Distance to the site's neighbours, maximum gap near the Fermi level and change in volume per atom across point defects in crystals that contain tellurium

For 14 point defects in crystals that contain tellurium we calculated the distance to the site's neighbours, maximum gap near the Fermi level and change in volume per atom with PBEsol in the unnamed code, and the results are gathered in the table below.

| crystal | crystal structure | defect | mean distance to neighbours (Å) | max. gap near the Fermi level (eV) | change in volume (%) |
|---|---|---|---|---|---|
| GaBiTeO6 | P312 | Al-doped, cell of 54 atoms | 1.92 | 2.26 | -0.515 |
| Mg3TeO6 | R-3 | N-doped, cell of 40 atoms | 2.11 | 1.96 | 0.756 |
| GeTe2O6 | P2_1/c | 4.17% F | 2.22 | 2.02 | 2.105 |
| ZnTe | zinc blende | 6.25% Cl | 2.62 | 1.04 | -0.125 |
| Mg2AlAgTe4 | I-42m | Ti-doped, cell of 40 atoms | 2.67 | 1.14 | 0.361 |
| ZnCd3HgTe5 | Cm | Ga-doped, cell of 30 atoms | 2.70 | 0.22 | -0.049 |
| MgTe | wurtzite | Ge-doped, cell of 36 atoms | 2.72 | 1.32 | -0.484 |
| Mg4TeS3 | Pm | Sb-doped, cell of 32 atoms | 2.77 | 0.96 | -0.114 |
| AlAgTe2 | I-42d | Hg-doped, cell of 32 atoms | 2.79 | 0.96 | 0.888 |
| Ga2TeSe2 | I4_1md | Sn-doped, cell of 40 atoms | 2.79 | 0.62 | 0.833 |
| GaAgTe2 | I-42d | In-doped, cell of 32 atoms | 2.79 | 0.24 | 1.282 |
| MgPbTeSe | R3m | Al-doped, cell of 28 atoms | 2.91 | 0.38 | -2.146 |
| PbTe | rock salt | Mn-doped, cell of 32 atoms | 2.97 | 0.58 | -1.881 |
| Pb6Te2Se3S | C2/m | 11.1% Cl | 3.17 | 0.35 | 0.418 |

We could not find any clear connection between the change in volume per atom and the distance to the site's neighbours in these crystals.